Calculated formation energy and volume per atom of crystals of space group I-4m2

The formation energy and volume per atom reported here for 11 crystals of space group I-4m2 are calculated values. I obtained them with rev-vdW-DF2, as implemented in CP2K 2026.2, and list them in the table. The mean atomic mass column requires no calculation, as it is determined by the formula of each crystal.

```
crystal    formation energy (eV/atom)  mean atomic mass (u)  volume per atom (Å³)
Si3Ge5Sn2                        0.09                  68.5                25.053
GeBi2Te4                        −0.07                 143.0                34.623
Al2BAsN2                        −0.48                  28.0                12.315
Al2GaAsN2                       −0.61                  37.8                14.557
Hf2Si3Ge5                        0.33                  80.4                24.754
ZnPb2Te3                        −0.20                 143.8                41.136
CdHg4Te5                        −0.14                 155.3                36.932
CdHg4Se5                        −0.23                 131.0                30.487
CdHg4S5                         −0.32                 107.5                26.657
GeSb2Te4                         0.00                 118.1                32.962
Al2InAsN2                       −0.47                  45.3                16.106
```

- As a rule, though not without exception, a crystal with a higher mean atomic mass also has a larger volume per atom here.
- This does not hold for Hf2Si3Ge5 and Si3Ge5Sn2. Although Hf2Si3Ge5 has the higher mean atomic mass (80.4 u against 68.5 u), its volume per atom (24.754 Å³) is smaller than that of Si3Ge5Sn2 (25.053 Å³).
- At 41.136 Å³, the volume per atom of ZnPb2Te3 is the largest in the table. The smallest volume per atom, 12.315 Å³, belongs to Al2BAsN2.